### Volume per atom, density and formation energy of crystals of space group R3m

Below are the volume per atom, density and formation energy of 17 crystals of space group R3m. The calculations used PBE as implemented in VASP 6.6.1. The column for mean atomic mass comes from the formula, not from the calculations. PBE usually gives volumes slightly larger than measured, and so densities slightly too low.

| crystal | volume per atom (Å³) | mean atomic mass (u) | density (g/cm³) | formation energy (eV/atom) |
|---|---|---|---|---|
| SrAu4TeC | 21.890 | 145.0 | 11.0 | 0.26 |
| In5BiSb4 | 37.251 | 127.0 | 5.7 | -0.09 |
| CdHg4TeS4 | 28.658 | 117.1 | 6.8 | -0.21 |
| ZnHgSe2 | 27.063 | 106.0 | 6.5 | -0.42 |
| Ga4InSb5 | 31.295 | 100.3 | 5.3 | -0.14 |
| AlGa2InSb4 | 31.683 | 96.0 | 5.0 | -0.13 |
| Al3In2Sb4As | 31.257 | 87.3 | 4.6 | -0.14 |
| Al2BiAs | 28.112 | 84.5 | 5.0 | -0.14 |
| GdAgS2 | 26.969 | 82.3 | 5.1 | -1.13 |
| TaNb3CN3 | 10.955 | 64.2 | 9.7 | -0.91 |
| CdGeN2 | 14.098 | 53.3 | 6.3 | 0.34 |
| Ti2NbMoC4 | 10.503 | 41.6 | 6.6 | -0.61 |
| Y3Sc3GaN7 | 12.632 | 40.7 | 5.3 | -1.50 |
| Y3Sc3AlN7 | 12.453 | 37.6 | 5.0 | -1.63 |
| Li4Al2CdPd | 15.633 | 37.6 | 4.0 | -0.37 |
| CuScO2 | 13.024 | 35.1 | 4.5 | -2.06 |
| KNaNb2O6 | 13.063 | 34.4 | 4.4 | -2.54 |

The volume per atom and the mean atomic mass tend to rise together: a larger volume per atom usually comes with a higher mean atomic mass. The tendency does not hold for AlGa2InSb4 and SrAu4TeC. Although AlGa2InSb4 has a larger volume per atom (31.683 Å³ against 21.890 Å³), its mean atomic mass of 96.0 u is lower than the 145.0 u of SrAu4TeC.